Results for crystals of four elements: elastic constant C13, bulk modulus and longitudinal speed of sound

For 9 crystals of four elements, we calculated elastic constant C13, bulk modulus and longitudinal speed of sound with PET-OMAD-S as implemented in UPET, and the results are collected below.

<table>
<tr><th>crystal</th><th>structure</th><th>C13 (GPa)</th><th>bulk modulus (GPa)</th><th>longitudinal speed of sound (km/s)</th></tr>
<tr><td>MgCdHgTe3</td><td>P3m1</td><td>27</td><td>37.5</td><td>2.9</td></tr>
<tr><td>TiNbSiC</td><td>R3m</td><td>121</td><td>172.3</td><td>6.7</td></tr>
<tr><td>SrLi2GeS4</td><td>I-42m</td><td>29</td><td>42.5</td><td>4.8</td></tr>
<tr><td>ZrTaWC3</td><td>P3m1</td><td>213</td><td>293.8</td><td>6.5</td></tr>
<tr><td>Al2InAsP2</td><td>I-4m2</td><td>56</td><td>71.5</td><td>5.6</td></tr>
<tr><td>ScSnSe2I</td><td>I-4m2</td><td>29</td><td>40.2</td><td>3.4</td></tr>
<tr><td>GaInB2N4</td><td>P3m1</td><td>111</td><td>215.9</td><td>7.4</td></tr>
<tr><td>VWSi2Ge2</td><td>P4/mmm</td><td>96</td><td>180.3</td><td>6.4</td></tr>
<tr><td>YSc4In2N7</td><td>R3m</td><td>95</td><td>186.2</td><td>7.6</td></tr>
</table>

On the whole, the bulk modulus follows the elastic constant C13: a crystal with a higher elastic constant C13 usually has a higher bulk modulus. The tendency does not hold for TiNbSiC compared with YSc4In2N7. Although the elastic constant C13 of TiNbSiC is higher, at 121 GPa against 95 GPa, its bulk modulus of 172.3 GPa is lower than the 186.2 GPa of YSc4In2N7. The highest bulk modulus in the table belongs to ZrTaWC3 (293.8 GPa), the lowest to MgCdHgTe3 (37.5 GPa).